### Calculated values of densities of states near the Fermi level for crystals of space group I4/mmm

Using AM05 in Elk 10.4.9, we calculated the densities of states near the Fermi level of 12 crystals of space group I4/mmm, which the table below summarizes. All structures used here were relaxed beforehand with r2SCAN. The mean atomic mass follows from the formula alone and does not depend on the calculations.

```
crystal  DOS within 0.2 eV of the Fermi level (states/eV per atom)  mean atomic mass (u)
V2Sn                                                          0.70                  73.5
VSi2                                                          0.40                  35.7
Sn                                                            0.53                 118.7
ScCu2                                                         0.40                  57.3
CdCu2                                                         0.29                  79.8
V2Al                                                          0.93                  43.0
V2Ga                                                          0.93                  57.2
WSi2                                                          0.08                  80.0
V2In                                                          0.74                  72.2
Cu                                                            0.31                  63.5
MoSi2                                                         0.09                  50.7
GaCu2                                                         0.25                  65.6
```

Averaged over the 5 crystals that contain vanadium, the density of states near the Fermi level is 0.74 states/eV per atom, against 0.28 states/eV per atom for the other crystals. Across these crystals, the mean atomic mass does not follow the density of states near the Fermi level in any clear way.